Here are 9 crystals of space group P4/mmm, and for each one we've got the Debye temperature, Young's modulus and basal-plane product of resistivity and mean free path, computed with PBEsol using VASP.

| crystal | elastic Debye temperature (K) | Young's modulus (GPa) | basal-plane product of resistivity and mean free path (×10⁻¹⁶ Ω m²) |
|---|---|---|---|
| HgPd | 208.24 | 105 | 14.9 |
| PtIr | 344.58 | 371 | 4.2 |
| PdIr | 379.46 | 347 | 4.9 |
| TiTaAl2 | 416.76 | 188 | 9.7 |
| NiIr | 421.99 | 377 | 4.7 |
| NbIrRu2 | 470.07 | 426 | 5.7 |
| TiAl2Rh | 470.31 | 182 | 8.6 |
| AlRu2Mo3 | 470.65 | 304 | 5.8 |
| CoNiSi4 | 579.68 | 216 | 14.0 |

Crystals with a larger basal-plane product of resistivity and mean free path mostly have a lower Young's modulus. NbIrRu2 and PtIr don't follow the trend. The basal-plane product of resistivity and mean free path of NbIrRu2 is 5.7 ×10⁻¹⁶ Ω m², that of PtIr 4.2 ×10⁻¹⁶ Ω m², yet NbIrRu2 has the higher Young's modulus: 426 GPa against 371 GPa. Of all the crystals listed, HgPd comes out with the largest basal-plane product of resistivity and mean free path, 14.9 ×10⁻¹⁶ Ω m², while PtIr has the smallest, 4.2 ×10⁻¹⁶ Ω m².